# Data for crystals of space group I-42m: band gap and refractive index at 589 nm

Values of band gap and refractive index at 589 nm are given for 8 crystals of space group I-42m. They were obtained from r2SCAN calculations run in VASP 6.6.1.

| crystal | band gap (eV) | refractive index at 589 nm |
|---|---|---|
| Zr3HfO8 | 4.693 | 2.28 |
| Mg2GaAgS4 | 2.616 | 2.37 |
| ZnCu2SiSe4 | 0.806 | 3.20 |
| CdCu2SiSe4 | 0.748 | 3.27 |
| ZnBeSn2As4 | 0.469 | 4.24 |
| CdCu2GeSe4 | 0.153 | 2.69 |
| GaCd2AgO4 | 0.000 | 2.04 |
| CdCu2SnSe4 | 0.000 | 2.65 |

Sorting by band gap does not bring the values of refractive index at 589 nm into any recognizable order. Averaged over the 4 crystals that contain cadmium, the band gap is 0.225 eV. The average over the others is 2.146 eV. In the series CdCu2SiSe4 0.748 eV, CdCu2GeSe4 0.153 eV, CdCu2SnSe4 0.000 eV, only one element changes, descending its group, and the band gap falls at every step.